## Minimum direct gaps of crystals that contain silicon

This table holds minimum direct gaps for 14 crystals that contain silicon. The values come from HSE06 calculations in VASP 6.6.1. Structure relaxation was done separately, with PBEsol. Unlike the other columns, the mean atomic mass follows directly from the formula.

| crystal | mean atomic mass (u) | minimum direct gap (eV) |
|---|---|---|
| Tl2SiSe3 (P-1) | 112 | 2.2 |
| Si3Ge4Sn (Pmm2) | 62 | 0.8 |
| SiGe (Ama2) | 50 | 1.1 |
| Si5Ge2 (Cm) | 41 | 1.3 |
| Zr3SiO8 (P-4m2) | 36 | 3.2 |
| Zr3SiO8 (R-3m) | 36 | 5.0 |
| HfSi3O8 (R3m) | 33 | 6.1 |
| ZrSiO4 (I4_1/a) | 31 | 6.2 |
| SiGeO4 (P6_3) | 27 | 6.4 |
| Ti2Si3C5 (P3m1) | 24 | 2.1 |
| Si5GeN8 (I-4) | 23 | 5.4 |
| Si3N4 (I-43d) | 20 | 5.7 |
| SiO2 (P4_12_12) | 20 | 7.4 |
| Li2SiO3 (Cmc2_1) | 15 | 7.4 |

The 7 crystals that contain oxygen have a mean minimum direct gap of 6.0 eV, the others one of 2.7 eV. As a rule, a higher mean atomic mass goes with a smaller minimum direct gap in this table. Compare Zr3SiO8 (R-3m) and Ti2Si3C5: the mean atomic mass is 36 u against 24 u, the minimum direct gap 5.0 eV against 2.1 eV, so Zr3SiO8 (R-3m) combines a higher mean atomic mass with a minimum direct gap that is larger.